Set: 13 crystals of three elements. Quantities: density and volume per atom. Source: PET-MAD-S 1.6 calculations in UPET. The column of mean atomic mass needs no calculation. The formula fixes it.

\begin{tabular}{lrrr}
\hline
crystal & mean atomic mass (u) & density (g/cm³) & volume per atom (Å³) \\
\hline
Mg3CdTe4 (P-4m2) & 86.97 & 4.2 & 34.07 \\
Ge3SnPb2 (I-4m2) & 125.17 & 6.7 & 31.18 \\
In4Sb3N (Cm) & 104.82 & 6.0 & 28.97 \\
Ga5Sb4As (I-4) & 91.06 & 5.5 & 27.58 \\
In3AsP2 (P3m1) & 80.22 & 5.0 & 26.60 \\
Ga3Sb2P (I-4m2) & 80.61 & 5.2 & 25.81 \\
HfSnS4 (P-4m2) & 70.91 & 5.4 & 21.83 \\
TaPtGe (P4/nmm) & 149.55 & 14.7 & 16.84 \\
K2CO3 (C2/c) & 23.03 & 2.5 & 15.52 \\
MoSiGe (Pnma) & 65.55 & 7.3 & 14.83 \\
W3MoSi8 (C2/m) & 72.68 & 9.1 & 13.31 \\
ZrCo6Ge6 (P6/mmm) & 67.74 & 8.7 & 12.89 \\
Si5GeC4 (Imm2) & 26.11 & 3.6 & 11.90 \\
\hline
\end{tabular}

The volume per atom is largest for Mg3CdTe4 and smallest for Si5GeC4. The two values are 34.07 Å³ and 11.90 Å³. A higher mean atomic mass usually goes with a larger volume per atom in this table. The trend fails for TaPtGe against Mg3CdTe4. Mean atomic mass: 149.55 u and 86.97 u. Volume per atom: 16.84 Å³ and 34.07 Å³. The volume per atom of TaPtGe is smaller despite the higher mean atomic mass. Mean volume per atom: 13.35 Å³ for the 3 crystals that contain silicon, 24.13 Å³ for the others.